Poisson's ratio, formation energy, transverse speed of sound and volume per atom for a set of crystals of space group Pm that contain germanium

Here 9 crystals of space group Pm that contain germanium are compared by their Poisson's ratio, formation energy, transverse speed of sound and volume per atom, each value calculated with PET-MAD-S 1.6 as implemented in UPET.

| crystal | Poisson's ratio | formation energy (eV/atom) | transverse speed of sound (km/s) | volume per atom (Å³) |
|---|---|---|---|---|
| Hf5GeN8 | 0.3429 | -1.45 | 2.205 | 15.2 |
| Pd3PtGe4 | 0.3190 | -0.44 | 2.221 | 16.3 |
| Pd3PtSi3Ge | 0.3065 | -0.53 | 2.669 | 15.2 |
| ZrTiTa2Si3Ge | 0.2786 | -0.39 | 3.046 | 16.5 |
| Si4GeSn3 | 0.2719 | 0.13 | 2.756 | 25.8 |
| Ti2V2Si3Ge | 0.2560 | -0.54 | 4.104 | 14.2 |
| Zr2Nb2Si3Ge | 0.2523 | -0.76 | 3.709 | 16.6 |
| HfTi3Si2Ge2 | 0.2426 | -0.70 | 3.451 | 16.0 |
| ZrHfTi2Si2Ge2 | 0.2394 | -0.77 | 3.361 | 16.7 |

The transverse speed of sound ranges from 2.205 km/s for Hf5GeN8 up to 4.104 km/s for Ti2V2Si3Ge. As a rule, though not without exceptions, a higher Poisson's ratio goes with a lower transverse speed of sound in this table.

Compare Ti2V2Si3Ge with ZrHfTi2Si2Ge2. With 0.2560 against 0.2394, Ti2V2Si3Ge has the higher Poisson's ratio, and still its transverse speed of sound is higher: 4.104 km/s against 3.361 km/s. Averaged over the 4 crystals that contain titanium, the transverse speed of sound comes to 3.490 km/s, compared with 2.712 km/s for the rest.